The table lists lattice parameter c and formation energy for 6 crystals of space group P2, all calculated at the AM05 level with SIESTA.

```
crystal      c (Å)  formation energy (eV/atom)
PdPtTe2Se2   6.799                      -0.263
Hf2TiMoSi8   6.008                      -0.643
ZrHfTiMoSi8  6.027                      -0.650
Zr2TiMoSi8   6.044                      -0.660
Hf2Ti2CN     5.488                      -1.057
ZrHfTi2O8    5.765                      -3.307
```

Broadly, where the lattice parameter c is larger, the formation energy is higher too. Compare Zr2TiMoSi8 with Hf2TiMoSi8. The lattice parameter c of Zr2TiMoSi8 is 6.044 Å, that of Hf2TiMoSi8 6.008 Å, and yet the formation energy of Zr2TiMoSi8 (-0.660 eV/atom) is lower than that of Hf2TiMoSi8 (-0.643 eV/atom). The formation energy ranges from -3.307 eV/atom for ZrHfTi2O8 to -0.263 eV/atom for PdPtTe2Se2.

Not all of these crystals are known to be makeable. The calculations do not tell, and some exist only on paper.